**Results for crystals that contain oxygen: effective electron mass, Young's modulus, minimum optical phonon frequency and Debye temperature**

Listed are 9 crystals that contain oxygen with their effective electron mass, Young's modulus, minimum optical phonon frequency and Debye temperature, each calculated with HSE06 in the unnamed code.

| crystal | structure | electron mass (mₑ) | Young's modulus (GPa) | min. optical phonon at Γ (cm⁻¹) | elastic Debye temperature (K) |
|---|---|---|---|---|---|
| GdGa3O6 | R3 | 0.3 | 194.87 | 128 | 485 |
| YTaO4 | Cmc2_1 | 1.6 | 186.40 | 75 | 459 |
| SrMnTeO6 | P312 | 2.1 | 141.42 | 124 | 462 |
| ScSiO | R-3m | 0.8 | 184.97 | 154 | 633 |
| La4TeSO4 | Cmmm | 0.5 | 75.69 | 35 | 260 |
| LuTaO4 | Cmc2_1 | 1.6 | 174.90 | 70 | 394 |
| TaNbGa2O8 | P2 | 1.0 | 237.42 | 128 | 541 |
| Sc2TaNbO8 | P2 | 2.0 | 206.07 | 130 | 537 |
| CuBiO2 | R-3m | 0.4 | 68.32 | −49 | 238 |

The Young's modulus ranges from 68.32 GPa for CuBiO2 to 237.42 GPa for TaNbGa2O8. The Debye temperature and the Young's modulus tend to increase together across the table. A counterexample is ScSiO, whose Debye temperature of 633 K is higher than the 485 K of GdGa3O6, while its Young's modulus, 184.97 GPa, is lower than the 194.87 GPa found for GdGa3O6. For the 4 crystals that contain tantalum, the Young's modulus averages 201.20 GPa. The remaining crystals average 133.05 GPa. Negative values among the phonon frequencies tabulated here represent imaginary modes. Their presence shows that the structure does not remain stable in this form.